Computed band gap, ionisation energy and electron affinity of sheets that contain selenium

The table lists band gap, ionisation energy and electron affinity for 9 sheets that contain selenium. I calculated all values with SCAN in VASP. The geometries come from an earlier PBE+D3(BJ) relaxation.

| crystal | form | band gap (eV) | ionisation energy (eV) | electron affinity (eV) |
|---|---|---|---|---|
| InSe | single layer | 1.9 | 6.25 | 4.3 |
| BiSbTeSe2 | single layer | 1.0 | 5.77 | 4.7 |
| Bi2Te2Se | single layer | 1.0 | 5.50 | 4.4 |
| As2Se3 | 2 layers | 0.9 | 5.41 | 4.5 |
| MoSe2 | 2 layers | 1.2 | 5.27 | 4.0 |
| BiSbTe2Se | single layer | 0.9 | 5.23 | 4.3 |
| Sb2Se3 | 2 layers | 0.9 | 5.12 | 4.3 |
| Sb4Te3Se3 | 2 layers | 0.3 | 4.98 | 4.6 |
| WTeSe | 4 layers | 0.7 | 4.20 | 3.5 |

- The band gap ranges from 0.3 eV for Sb4Te3Se3 to 1.9 eV for InSe.
- A higher ionisation energy tends to go with a larger band gap, though not in every case.
- One exception: BiSbTeSe2 has a higher ionisation energy than MoSe2, 5.77 eV against 5.27 eV, but its band gap is smaller, 1.0 eV against 1.2 eV.
- Averaged over the 5 crystals that contain tellurium, the band gap is 0.8 eV. For the others it is 1.2 eV.